## Crystals of space group I-4m2: elastic constant C12, mean nearest-neighbour distance and basal-plane lattice thermal conductivity at 300 K

The table below lists the elastic constant C12, mean nearest-neighbour distance and basal-plane lattice thermal conductivity at 300 K of 10 crystals of space group I-4m2, which we calculate with PBEsol in VASP 6.6.1.

```
crystal,C12 (GPa),mean nearest-neighbour distance (Å),basal-plane lattice thermal conductivity at 300 K (W/(m K))
AlGa2In2Sb5,21.35,2.698,12.38
MgZn2Te3,22.20,2.662,12.51
Al2GaSb3,22.14,2.662,32.20
MgZn2Te2Se,23.72,2.581,8.06
Si2Sn,28.18,2.487,38.81
Ga3SbP2,24.93,2.423,24.46
Al3AsP2,34.79,2.389,47.80
GaB2P3,34.65,2.051,99.61
AlIn2N3,63.95,2.037,81.45
AlB2N3,40.01,1.645,224.72
```

AlIn2N3 has the highest elastic constant C12 in the table, 63.95 GPa, and AlGa2In2Sb5 has the lowest, 21.35 GPa. On the whole, the elastic constant C12 falls as the mean nearest-neighbour distance rises, with some exceptions. Si2Sn and Ga3SbP2 go against this tendency: Si2Sn has the larger mean nearest-neighbour distance (2.487 Å against 2.423 Å), yet its elastic constant C12 is higher (28.18 GPa against 24.93 GPa). Averaged over the 3 crystals that contain antimony, the elastic constant C12 is 22.81 GPa, compared with 35.36 GPa for the rest.